# Table of density, volume per atom and formation energy for crystals of space group P3m1 that contain tin

This table holds calculated density, volume per atom and formation energy for 7 crystals of space group P3m1 that contain tin. The method is PBEsol, and the program is Quantum ESPRESSO 7.5. The mean atomic mass is read off the formula. It is not an output of the calculations.

<table>
<tr><th>crystal</th><th>density (g/cm³)</th><th>mean atomic mass (u)</th><th>volume per atom (Å³)</th><th>formation energy (eV/atom)</th></tr>
<tr><td>Ti3SnO8</td><td>2.134</td><td>32.53</td><td>25.3</td><td>-2.5997</td></tr>
<tr><td>Ag5Au4Sn3</td><td>12.568</td><td>140.28</td><td>18.5</td><td>-0.0719</td></tr>
<tr><td>CdSnPbS3</td><td>6.462</td><td>89.08</td><td>22.9</td><td>-0.5124</td></tr>
<tr><td>MgGeSnS3</td><td>4.261</td><td>51.97</td><td>20.3</td><td>-0.6954</td></tr>
<tr><td>Ge11Sn</td><td>5.339</td><td>76.47</td><td>23.8</td><td>0.0227</td></tr>
<tr><td>HgSnPbS3</td><td>7.468</td><td>103.78</td><td>23.1</td><td>-0.3564</td></tr>
<tr><td>ZnSnPbS3</td><td>6.225</td><td>81.24</td><td>21.7</td><td>-0.4764</td></tr>
</table>

The order by mean atomic mass and the order by density are identical, row for row. Swapping one element for the next one down its group raises the density each time: ZnSnPbS3 6.225 g/cm³, CdSnPbS3 6.462 g/cm³, HgSnPbS3 7.468 g/cm³.